## Comparing maximum shift of a host atom, defect formation energy and maximum atomic spin moment across point defects in crystals that contain boron

Below, the table shows the maximum shift of a host atom, defect formation energy and maximum atomic spin moment of 16 point defects in crystals that contain boron, as we calculate them with r2SCAN in the unnamed plane-wave code.

```
crystal	crystal structure	defect	max. shift of a host atom (Å)	defect formation energy (eV)	max. spin moment of an atom (μB)
BN	wurtzite	N vacancy, cell of 47 atoms	0.108	5.54	0.218
BC2N	P222_1	N vacancy, −0.8% biaxial strain in the (010) plane, cell of 63 atoms	0.135	4.75	0.230
KBe2BO3F2	R32	K vacancy, cell of 35 atoms	0.175	7.12	0.101
BPO4	I-4	B vacancy, cell of 47 atoms	0.210	11.92	0.462
Co9Ge4B2	I-42m	H interstitial, cell of 31 atoms	0.152	0.14	0.988
AlGaBAs3	P3m1	Ga vacancy, cell of 23 atoms	0.255	3.12	0.246
GaBO3	R-3c	Ga vacancy, cell of 39 atoms	0.132	11.02	0.227
InBO3	R-3c	In vacancy, cell of 39 atoms	0.125	10.59	0.218
RbBe2BO3F2	R32	Be vacancy, cell of 35 atoms	0.348	10.96	0.370
FeBO3	R-3c	O interstitial, cell of 41 atoms	0.729	3.04	3.921
AlBN2	Pmc2_1	N vacancy (next to 2 Al and 2 B), cell of 63 atoms	0.271	4.86	0.072
B4C	R-3m	B vacancy (next to 5 B and 1 C), cell of 59 atoms	0.248	4.48	0.094
AlGaB4N6	Cm	N vacancy (site 6 of 6), cell of 35 atoms	0.402	5.28	0.095
Al3BN4	Cmc2_1	Al interstitial, cell of 33 atoms	0.933	5.94	0.158
Mg3BN3	P4/mmm	B interstitial, cell of 57 atoms	0.726	2.08	0.065
BSb	zinc blende	Sb vacancy, cell of 31 atoms	0.164	6.13	0.128
```

At 3.921 μB, the maximum atomic spin moment of the O interstitial in FeBO3 is the largest maximum atomic spin moment in the table. The smallest maximum atomic spin moment belongs to the B interstitial in Mg3BN3, with 0.065 μB. Sorting the crystals by maximum shift of a host atom does not bring the maximum atomic spin moment into any clear order. The maximum shift of a host atom is almost the same for the O interstitial in FeBO3 (0.729 Å) and the B interstitial in Mg3BN3 (0.726 Å). Their maximum atomic spin moments, 3.921 μB and 0.065 μB, are clearly different.

The defects are neutral, and their energies are for atoms exchanged with the pure elements.